r2SCAN calculations in VASP gave the minimum direct gap and effective electron mass listed here for 15 crystals that contain germanium. The geometries used here were relaxed with LDA beforehand.

| crystal | structure | minimum direct gap (eV) | electron mass (mₑ) |
|---|---|---|---|
| Si3GeO8 | C2/m | 4.979 | 0.479 |
| Ge2SnO6 | C222 | 3.375 | 0.407 |
| Si3Ge3N8 | R3 | 3.869 | 0.368 |
| MgGeO3 | R-3 | 5.114 | 0.364 |
| HfSi4GeN8 | R3m | 2.125 | 0.360 |
| ZrGeO4 | Pmmn | 1.875 | 0.314 |
| ZrGe2SnO6 | P4/mmm | 2.015 | 0.307 |
| HfGeSn2O8 | Cmm2 | 2.763 | 0.305 |
| Si4GeC5 | R3m | 3.095 | 0.300 |
| LuTaGe2O6 | Fm-3m | 1.837 | 0.295 |
| SiGe5N8 | I-4 | 3.122 | 0.276 |
| HfGe5N8 | I-4 | 2.160 | 0.249 |
| SiGe | R-3m | 1.306 | 0.235 |
| Ge5SnN8 | I-4 | 2.150 | 0.211 |
| In2Cd3GeO8 | Cm | 1.077 | 0.194 |

In most cases, a crystal with a larger minimum direct gap also has a larger effective electron mass. One exception is SiGe5N8 compared with HfSi4GeN8: a larger minimum direct gap (3.122 eV against 2.125 eV), but a smaller effective electron mass (0.276 mₑ against 0.360 mₑ). At 0.479 mₑ, the effective electron mass of Si3GeO8 is the largest in the table. At 0.194 mₑ, that of In2Cd3GeO8 is the smallest. With 2.125 eV and 2.150 eV, HfSi4GeN8 and Ge5SnN8 are close in minimum direct gap, while their effective electron mass is clearly apart (0.360 mₑ and 0.211 mₑ).